For 6 crystals of space group I4_1/amd, the band gaps were calculated with AM05, using ABINIT, and are collected in the table below. All crystal structures had first been relaxed with PBEsol, and the calculations start from these. The mean atomic mass is not a result of the calculations. It follows directly from the chemical formula. Measured band gaps are usually larger than those obtained with AM05.

```
crystal  mean atomic mass (u)  band gap (eV)
LuPO4                    45.0           6.07
InPO4                    35.0           3.13
ZrTiO4                   33.8           3.45
TiSnO4                   38.4           2.75
HfTiO4                   48.4           3.59
TiO2                     26.6           2.09
```

On the whole, the band gap and the mean atomic mass rise together: where the band gap is larger, the mean atomic mass is mostly higher too. Not every pair follows the tendency. ZrTiO4 has the larger band gap (3.45 eV, compared with 2.75 eV for TiSnO4), yet its mean atomic mass is lower (33.8 u, compared with 38.4 u).